This table holds calculated formation energy, Fermi velocity and density for 14 crystals of space group P4/mmm that contain antimony. The method is PBEsol, the program VASP 6.6.1. Unlike the other columns, the mean atomic mass comes from the formula alone.

```
crystal	formation energy (eV/atom)	mean Fermi velocity (×10⁵ m/s)	mean atomic mass (u)	density (g/cm³)
BiSb	0.064	14.1	165.37	8.8
InAu2Sb	0.015	8.8	157.63	12.6
InTlSb2	0.058	8.4	140.68	8.4
HgSiSb2	0.243	9.4	118.05	8.3
InPd2Sb	-0.371	6.8	112.36	10.3
GaInSb2	0.046	9.0	107.02	7.0
In2SbAs	0.011	7.9	106.58	7.0
NaSbTe2	-0.339	3.5	99.99	5.7
InCu2Sb	0.219	9.9	90.92	8.5
InNi2Sb	-0.002	5.2	88.49	9.4
GaInSbN	0.610	6.6	80.08	7.3
Al2SbAs	-0.036	6.5	62.66	5.0
Li2InSb	-0.359	10.3	62.62	5.3
Li3Sb	-0.462	5.5	35.65	3.3
```

The density ranges from 3.3 g/cm³ for Li3Sb to 12.6 g/cm³ for InAu2Sb. As a rule, where the density is higher, the mean atomic mass is higher too. InNi2Sb and HgSiSb2 run against this: InNi2Sb has the higher density (9.4 g/cm³ against 8.3 g/cm³), yet its mean atomic mass is lower (88.49 u against 118.05 u). Volume per atom explains the result: 23.5 Å³ for HgSiSb2 and 15.7 Å³ for InNi2Sb. Since density is mean atomic mass over this volume, HgSiSb2 is less dense despite its heavier atoms.